This covers 7 crystals of two elements. For each one the table gives c-axis product of resistivity and mean free path, minimum optical phonon frequency, maximum zone-centre phonon frequency without LO shift and electron–phonon coupling constant, calculated with r2SCAN in the unnamed code.

| crystal | structure | c-axis product of resistivity and mean free path (×10⁻¹⁶ Ω m²) | min. optical phonon at Γ (cm⁻¹) | max. phonon at Γ, no LO shift (cm⁻¹) | electron–phonon coupling λ |
|---|---|---|---|---|---|
| ScB2 | P6/mmm | 12.08 | 418.6 | 762.18 | 0.32 |
| YB2 | P6/mmm | 15.07 | 351.3 | 603.50 | 0.41 |
| TiMo2 | CdI2 type | 7.33 | 184.0 | 251.11 | 0.53 |
| OsO2 | rutile | 20.06 | 162.4 | 726.73 | 0.32 |
| NbN | NiAs type | 19.95 | 175.1 | 664.26 | 0.18 |
| TaMo2 | P-3m1 | 7.37 | 166.2 | 230.54 | 0.25 |
| MoP | WC type | 9.19 | 397.2 | 409.26 | 0.28 |

TiMo2 has the smallest c-axis product of resistivity and mean free path here, 7.33 ×10⁻¹⁶ Ω m². At the other end is OsO2, with 20.06 ×10⁻¹⁶ Ω m². Crystals with a higher maximum zone-centre phonon frequency without LO shift mostly have a larger c-axis product of resistivity and mean free path as well. It's a tendency, not a rule. ScB2 and NbN go against this. ScB2 has the higher maximum zone-centre phonon frequency without LO shift of the two (762.18 cm⁻¹ against 664.26 cm⁻¹), but its c-axis product of resistivity and mean free path is smaller: 12.08 ×10⁻¹⁶ Ω m² against 19.95 ×10⁻¹⁶ Ω m².